Calculations with PBEsol in GPAW gave the surface energy and work function shown here. The set covers 9 films that contain boron.

```
crystal      crystal structure    film  surface energy (J/m²)  work function (eV)
Nb3B2(100)              P4/mbm   6.2 Å                    3.5                 4.0
ScB2(11-20)             P6/mmm   6.3 Å                    3.3                 3.9
NbB2(11-20)             P6/mmm   9.3 Å                    3.0                 4.7
CoB(010)                  Cmcm  10.7 Å                    2.9                 5.2
NiB(001)                  Cmcm  10.4 Å                    2.8                 5.3
MnCoB4(110)               Pmm2   7.1 Å                    2.7                 5.3
YB2C2(101)              P4/mbm   7.3 Å                    2.1                 3.5
LaB6(111)                Pm-3m   9.5 Å                    1.8                 4.2
Pd3B(001)                 Pnma  12.1 Å                    1.7                 5.0
```

The work function and the surface energy show no clear relation in this table.